## Calculated longitudinal speed of sound and mean nearest-neighbour distance of crystals of space group Imm2

Listed below are longitudinal speed of sound and mean nearest-neighbour distance of 12 crystals of space group Imm2. Every value was calculated with PBEsol using the unnamed plane-wave code.

```json
[
  {"crystal": "VWN2", "longitudinal speed of sound (km/s)": 7.8, "mean nearest-neighbour distance (Å)": 2.1059},
  {"crystal": "Ti3Al3Co2IrRu3", "longitudinal speed of sound (km/s)": 6.7, "mean nearest-neighbour distance (Å)": 2.5452},
  {"crystal": "Sc3GaInN5", "longitudinal speed of sound (km/s)": 7.9, "mean nearest-neighbour distance (Å)": 2.1845},
  {"crystal": "Zr3Mn3Ir3SiGe2", "longitudinal speed of sound (km/s)": 5.4, "mean nearest-neighbour distance (Å)": 2.6313},
  {"crystal": "TaVN2", "longitudinal speed of sound (km/s)": 7.8, "mean nearest-neighbour distance (Å)": 2.1204},
  {"crystal": "ZrTiNbN3", "longitudinal speed of sound (km/s)": 8.4, "mean nearest-neighbour distance (Å)": 2.1568},
  {"crystal": "Mg2Zn2SiSnO8", "longitudinal speed of sound (km/s)": 7.0, "mean nearest-neighbour distance (Å)": 1.8751},
  {"crystal": "MgZn4S3O2", "longitudinal speed of sound (km/s)": 5.7, "mean nearest-neighbour distance (Å)": 2.0824},
  {"crystal": "MgZnAl2Ga2O8", "longitudinal speed of sound (km/s)": 7.9, "mean nearest-neighbour distance (Å)": 1.9369},
  {"crystal": "HfSiGeSnO8", "longitudinal speed of sound (km/s)": 7.4, "mean nearest-neighbour distance (Å)": 1.8652},
  {"crystal": "Al3AsP2", "longitudinal speed of sound (km/s)": 7.0, "mean nearest-neighbour distance (Å)": 2.3812},
  {"crystal": "Zr3Ge3N8", "longitudinal speed of sound (km/s)": 6.8, "mean nearest-neighbour distance (Å)": 1.9658}
]
```

- Zr3Mn3Ir3SiGe2 shows the largest mean nearest-neighbour distance here (2.6313 Å), HfSiGeSnO8 the smallest (1.8652 Å).
- Comparing the mean nearest-neighbour distance with the longitudinal speed of sound row by row gives no clear pattern.
- With a mean nearest-neighbour distance of 2.1059 Å and 2.0824 Å, VWN2 and MgZn4S3O2 are close, but their longitudinal speed of sound differs clearly, 7.8 km/s against 5.7 km/s.